The 9 point defects in crystals that contain indium in the table below are compared by their change in volume per atom, density of states near the Fermi level and distance to the site's neighbours, which were computed with VASP at the r2SCAN level.

```
crystal   crystal structure                      defect  change in volume (%)  DOS within 0.4 eV of the Fermi level (states/eV per atom)  mean distance to neighbours (Å)
In7Pt3                Im-3m                    3.57% Ga                  −0.9                                                       0.26                            2.841
TaInSe2               P-6m2                      25% Ga                  −0.8                                                       0.38                            3.306
InTe              rock salt  Ge-doped, cell of 32 atoms                  −0.7                                                       0.42                            3.047
In2Ag3Sn             P4/mmm                    16.7% Li                  −0.7                                                       0.31                            3.056
Zr2InC             P6_3/mmc  Sn-doped, cell of 32 atoms                  −0.3                                                       0.28                            3.264
Li2InNi               F-43m  Ag-doped, cell of 32 atoms                   0.3                                                       0.44                            2.667
In8As5N3              I-4m2  Se-doped, cell of 32 atoms                   0.5                                                       0.09                            2.708
Hf2InC             P6_3/mmc                       25% B                   1.8                                                       0.31                            2.310
InAg3                  C2/m                      25% Pb                   3.2                                                       0.28                            3.179
```

The density of states near the Fermi level ranges from 0.09 states/eV per atom for Se-doped In8As5N3, which has the lowest density of states near the Fermi level, up to 0.44 states/eV per atom for Ag-doped Li2InNi, which has the highest density of states near the Fermi level. For these crystals, the change in volume per atom and the density of states near the Fermi level vary without any clear connection to each other.